# Computed ionisation energy, minimum direct gap and electron affinity of films that contain carbon

Calculations with PBE in GPAW 26.7.0 gave the ionisation energy, minimum direct gap and electron affinity of 16 films that contain carbon, which are listed in the table. The structures used here had first been relaxed with PBEsol.

| crystal | crystal structure | film | ionisation energy (eV) | minimum direct gap (eV) | electron affinity (eV) |
|---|---|---|---|---|---|
| CaMgC2N4(010) | C2/m | 3.4 Å | 5.68 | 3.96 | 1.72 |
| In2TeC(11-20) | R3m | 5.9 Å | 4.44 | 0.40 | 4.12 |
| CO2(001) | P4_12_12 | 4.2 Å | 8.73 | 5.55 | 3.32 |
| ZrSiC2(10-10) | P6_3mc | 8.5 Å | 3.11 | 0.42 | 2.95 |
| ScAl5SeC3S2(10-10) | – | 10 Å, Sc at the surface | 3.35 | 1.54 | 1.86 |
| NaC(110) | I4_1/acd | 11.8 Å | 4.92 | 3.21 | 1.71 |
| AlInCO(11-20) | P3m1 | 3.4 Å | 4.96 | 1.12 | 4.45 |
| SiC(10-10) | P6_3mc | 10.7 Å, H-capped | 5.01 | 2.56 | 2.44 |
| In2CS(11-20) | R3m | 3.8 Å | 5.16 | 1.54 | 4.11 |
| Si5C(100) | I-4m2 | 5.4 Å, H-capped | 4.07 | 0.36 | 3.71 |
| Si2CN4(100) | Aea2 | 8.3 Å | 6.31 | 3.67 | 2.75 |
| ZnSiCS(11-20) | – | 8 Å, S at the surface | 4.80 | 0.98 | 4.01 |
| Zn5Si5Te2C5S3(11-20) | – | 8 Å, Te at the surface | 4.48 | 0.66 | 3.83 |
| TiSiC2(11-20) | P3m1 | 4.9 Å | 4.22 | 0.53 | 3.81 |
| SnC(110) | zinc blende | 3.6 Å, H-capped | 4.91 | 3.55 | 1.69 |
| Zr4As4C(100) | I4/mmm | 9.3 Å | 4.41 | 0.26 | 4.17 |

A higher ionisation energy tended to go with a larger minimum direct gap in this table. Not every pair followed it. In2TeC(11-20) had a higher ionisation energy than ScAl5SeC3S2(10-10) (4.44 eV against 3.35 eV), but a minimum direct gap of 0.40 eV, which was smaller than the 1.54 eV of ScAl5SeC3S2(10-10). Another exception was found for In2CS(11-20), which had a higher ionisation energy than SnC(110) (5.16 eV and 4.91 eV) but a minimum direct gap that was smaller (1.54 eV and 3.55 eV). CO2(001) came out with the highest ionisation energy (8.73 eV), while ZrSiC2(10-10) had the lowest (3.11 eV).